Calculated shear modulus, elastic constant C44 and density of crystals of space group P4/mmm that contain oxygen

The shear modulus, elastic constant C44 and density in this table belong to 10 crystals of space group P4/mmm that contain oxygen and result from calculations with PET-OMAD-S in UPET 0.3.1.

```
crystal    shear modulus (GPa)  C44 (GPa)  density (g/cm³)
Sr2ScVO6                  91.6       71.8              5.0
Mg3ZnO4                  113.1      134.7              4.4
Ba2InPO6                  74.6       70.0              6.5
Re3MoO12                 128.6       69.9              6.6
Sr2ScTaO6                 88.1       62.0              6.3
LuBi2BrO4                 46.2       26.5              9.1
Ba2NbInO6                 80.4       70.8              6.7
WSeO6                    119.9       75.7              5.8
Sr2ScNbO6                 85.2       60.6              5.2
LuBi2ClO4                 46.3       23.2              8.8
```

In general, a higher elastic constant C44 goes with a lower density in this table. Ba2NbInO6 does not fit this tendency: its elastic constant C44 is higher than that of Sr2ScNbO6 (70.8 GPa against 60.6 GPa), yet its density is higher, 6.7 g/cm³ against 5.2 g/cm³.